Here we turn to 18 films that contain aluminium. Their band gap and ionisation energy, as listed in the table, come from calculations with HSE06@PBE performed in GPAW. Before these calculations, all structures were relaxed with r2SCAN.

| crystal | crystal structure | film | band gap (eV) | ionisation energy (eV) |
|---|---|---|---|---|
| K2NaAlF6(110) | Fm-3m | 5.7 Å | 7.4 | 9.14 |
| Al2GaB3N6(10-10) | P31m | 8.6 Å | 3.9 | 6.03 |
| AlGa2N3(100) | Cmc2_1 | 9.5 Å | 3.5 | 6.78 |
| AlGaS3(010) | Cc | 6.4 Å | 3.3 | 6.69 |
| Al2Ga2AsP3(010) | Cm | 3.9 Å | 2.8 | 6.19 |
| AlInAsP(11-20) | P3m1 | 4.1 Å | 2.7 | 6.08 |
| AlP(10-10) | wurtzite | 13.4 Å | 2.5 | 6.12 |
| Al4GaP5(100) | Imm2 | 7.8 Å | 2.2 | 6.15 |
| InAlN2(11-20) | R3m | 9.9 Å | 1.9 | 5.96 |
| Al2In3As3P2(010) | Cm | 8.3 Å | 1.9 | 5.68 |
| AlAs(001) | Pa-3 | 13.9 Å | 1.7 | 5.65 |
| Al2GaAs3(010) | Imm2 | 12.1 Å | 1.7 | 5.54 |
| Al2GaSb2As(100) | Imm2 | 8.6 Å | 1.5 | 5.27 |
| AlGaInAs3(10-10) | P6_3mc | 10.6 Å | 1.5 | 5.19 |
| AlIn2As3(010) | Imm2 | 18.9 Å | 1.3 | 5.26 |
| AlGa2Sb3(11-20) | P3m1 | 8.8 Å | 1.2 | 4.95 |
| Al2InSb3(010) | Imm2 | 20.2 Å | 1.2 | 4.99 |
| AlGa4P5(100) | Imm2 | 5.8 Å | 1.1 | 5.94 |

At the upper end of the ionisation energy values stands K2NaAlF6(110) with 9.14 eV. The lower end is held by AlGa2Sb3(11-20), with 4.95 eV. A larger band gap generally goes along with a higher ionisation energy in this table. A comparison of AlGaInAs3(10-10) with AlGa4P5(100) runs the other way. With 1.5 eV against 1.1 eV, the band gap of AlGaInAs3(10-10) is larger, while its ionisation energy, 5.19 eV against 5.94 eV, is lower. Taken together, the 3 crystals that contain antimony reach a mean ionisation energy of 5.07 eV. For the remaining crystals the mean is 6.16 eV.